### Properties of crystals that contain tin: shear modulus and elastic constant C13

Calculations with MACE-MPA-0 in MACE supplied the shear modulus and elastic constant C13 shown below for 9 crystals that contain tin. The mean atomic mass requires no calculation beyond the formula itself.

| crystal | mean atomic mass (u) | shear modulus (GPa) | C13 (GPa) |
|---|---|---|---|
| Be2SiSnP4 (I-4) | 36.1 | 46.8 | 57 |
| TiMn2SnO6 (R3) | 37.2 | 64.5 | 108 |
| Zn2Cd2Ge3SnO12 (R3) | 44.2 | 32.1 | 20 |
| CaLi4ZnSn2 (R-3m) | 46.3 | 10.2 | 10 |
| Si3Sn5 (P3m1) | 84.7 | 16.6 | 39 |
| MgZnSn2Sb4 (I-4) | 101.8 | 12.4 | 38 |
| YTaNi2Sn2 (R3m) | 104.1 | 54.4 | 79 |
| Sn3Te2S (P-3m1) | 107.2 | 20.2 | 34 |
| CuAu2Sn3 (P-6m2) | 135.6 | 16.6 | 53 |

In this table the highest elastic constant C13 belongs to TiMn2SnO6 (108 GPa) and the lowest to CaLi4ZnSn2 (10 GPa). Crystals with a higher elastic constant C13 tend to have a higher shear modulus as well, although the relation is not strict. One exception is Si3Sn5: its elastic constant C13 of 39 GPa is higher than the 20 GPa of Zn2Cd2Ge3SnO12, but its shear modulus, 16.6 GPa, is lower than that of Zn2Cd2Ge3SnO12, 32.1 GPa.